## Volume per atom, density and maximum atomic spin moment across a set of crystals that contain iron

These 14 crystals that contain iron are listed with their volume per atom, density and maximum atomic spin moment, which we calculated with PBEsol in Quantum ESPRESSO 7.5.

| crystal | structure | volume per atom (Å³) | density (g/cm³) | max. spin moment of an atom (μB) |
|---|---|---|---|---|
| Fe2B | I4/mcm | 8.6 | 7.8 | 1.769 |
| VFeO3 | R3c | 9.7 | 5.3 | 3.387 |
| AlFe2O4 | spinel | 10.0 | 4.8 | 3.650 |
| VFeCo2N | Pmmm | 10.2 | 7.8 | 1.663 |
| Fe3Co4Ni | P-6m2 | 10.7 | 9.0 | 2.390 |
| Fe5Co6NiPt2 | P4mm | 11.5 | 11.2 | 2.764 |
| NbFe3 | Fm-3m | 12.3 | 8.8 | 2.567 |
| FeNiPdPt | P2/m | 13.0 | 13.2 | 3.046 |
| Fe8Co3Ni | Pm-3m | 13.1 | 7.2 | 2.734 |
| FeNiPt2 | P-6m2 | 13.2 | 15.8 | 2.892 |
| FePO4 | P3_121 | 14.2 | 2.9 | 3.614 |
| Ti2FeS4 | spinel | 17.1 | 3.9 | 2.446 |
| MnFeTe2 | P-3m1 | 18.9 | 8.0 | 3.429 |
| Ba3FeN3 | P6_3/m | 21.6 | 5.6 | 1.306 |

Looking at maximum atomic spin moment, the range runs from 1.306 μB for Ba3FeN3 up to 3.650 μB for AlFe2O4. Knowing the maximum atomic spin moment here tells you little about the density. The 3 crystals that contain oxygen have a mean maximum atomic spin moment of 3.550 μB. For the others it is 2.455 μB.